Poisson's ratio and Debye temperature for a set of crystals that contain sulfur

Calculations with MACE at the MACE-MPA-0 level furnish the Poisson's ratio and Debye temperature of the 9 crystals that contain sulfur collected in the following table.

```
crystal,Poisson's ratio,elastic Debye temperature (K)
Be2CdHgS4 (P3m1),0.33,275
CoBiSO2 (P4mm),0.32,258
MgHgSi2S6 (R3),0.31,336
Mn2CdSe2S (Imm2),0.37,191
Li2ZnSnS4 (Pmn2_1),0.29,296
Sn4TeSe2S5 (Cm),0.24,232
Zn2Hg2SeS3 (R3m),0.34,211
Cd3Hg3SeS5 (P3m1),0.37,171
Mg6Se5S (C2/m),0.22,400
```

In most cases, the crystal with the higher Poisson's ratio of a given pair is the one with the lower Debye temperature. Compare Be2CdHgS4 with Sn4TeSe2S5. With 0.33 against 0.24, Be2CdHgS4 has a higher Poisson's ratio, yet its Debye temperature of 275 K is higher than the 232 K of Sn4TeSe2S5. The Debye temperature ranges from 171 K for Cd3Hg3SeS5 to 400 K for Mg6Se5S.